The table below lists the lattice parameter a and elastic constant C12 of 9 crystals with the cubic perovskite structure, which I calculated with SevenNet-0+D3(BJ) in SevenNet.

```json
[
  {"crystal": "CsSrI3", "a (Å)": 6.366, "C12 (GPa)": 4.6},
  {"crystal": "CsSnI3", "a (Å)": 6.158, "C12 (GPa)": 5.1},
  {"crystal": "CsPbI3", "a (Å)": 6.301, "C12 (GPa)": 5.8},
  {"crystal": "CsBaI3", "a (Å)": 6.595, "C12 (GPa)": 16.1},
  {"crystal": "BaLiCl3", "a (Å)": 4.862, "C12 (GPa)": 24.9},
  {"crystal": "BaLiH3", "a (Å)": 3.947, "C12 (GPa)": 25.3},
  {"crystal": "BaLiF3", "a (Å)": 4.019, "C12 (GPa)": 41.8},
  {"crystal": "KTaO3", "a (Å)": 4.009, "C12 (GPa)": 76.8},
  {"crystal": "YAlO3", "a (Å)": 3.691, "C12 (GPa)": 121.9}
]
```

Of all entries, YAlO3 comes out with the highest elastic constant C12 (121.9 GPa). The lowest elastic constant C12 is that of CsSrI3, at 4.6 GPa. On the whole, the elastic constant C12 is lower where the lattice parameter a is larger. I note CsBaI3 against CsSnI3 as an exception: the lattice parameter a is 6.595 Å vs. 6.158 Å, so the lattice parameter a of CsBaI3 is larger, while its elastic constant C12, 16.1 GPa, is higher than the 5.1 GPa I get for CsSnI3. Averaged over the 4 crystals that contain iodine, the elastic constant C12 is 7.9 GPa. For the rest it is 58.1 GPa. The lattice parameter a is almost equal for BaLiH3 and KTaO3, 3.947 Å against 4.009 Å, yet the elastic constant C12 differs clearly, 25.3 GPa against 76.8 GPa.